For 14 crystals of the CsCl type, the bulk modulus, lattice parameter a and Fermi velocity were calculated with PBE using Quantum ESPRESSO. The results are given below.

| crystal | bulk modulus (GPa) | a (Å) | mean Fermi velocity (×10⁵ m/s) |
|---|---|---|---|
| InNi | 117.0 | 3.151 | 7.4 |
| CaIn | 34.0 | 3.864 | 8.8 |
| CaHg | 36.0 | 3.797 | 7.6 |
| YAu | 85.5 | 3.603 | 6.1 |
| ZrNi | 137.9 | 3.211 | 4.2 |
| TiNi | 159.4 | 3.012 | 3.3 |
| NaPb | 23.4 | 3.867 | 10.9 |
| AlRu | 204.6 | 3.003 | 5.4 |
| ZrRh | 165.6 | 3.293 | 5.4 |
| YZn | 61.5 | 3.573 | 3.0 |
| NbMo | 217.4 | 3.226 | 8.3 |
| TaNb | 183.8 | 3.312 | 5.3 |
| LiHg | 31.8 | 3.339 | 11.6 |
| TaW | 246.2 | 3.241 | 6.7 |

The bulk modulus is mostly lower where the lattice parameter a is larger, though not in every case. The tendency does not hold for TaNb and InNi. Although TaNb has the larger lattice parameter a, 3.312 Å compared with 3.151 Å, its bulk modulus of 183.8 GPa is higher than the 117.0 GPa of InNi. Averaged over the 3 crystals that contain nickel, the lattice parameter a is 3.125 Å, against 3.465 Å for the rest. Although ZrNi and TaW differ little in lattice parameter a, with 3.211 Å and 3.241 Å, the bulk modulus is 137.9 GPa for ZrNi and 246.2 GPa for TaW. NaPb shows the largest lattice parameter a, 3.867 Å, while AlRu shows the smallest lattice parameter a, 3.003 Å.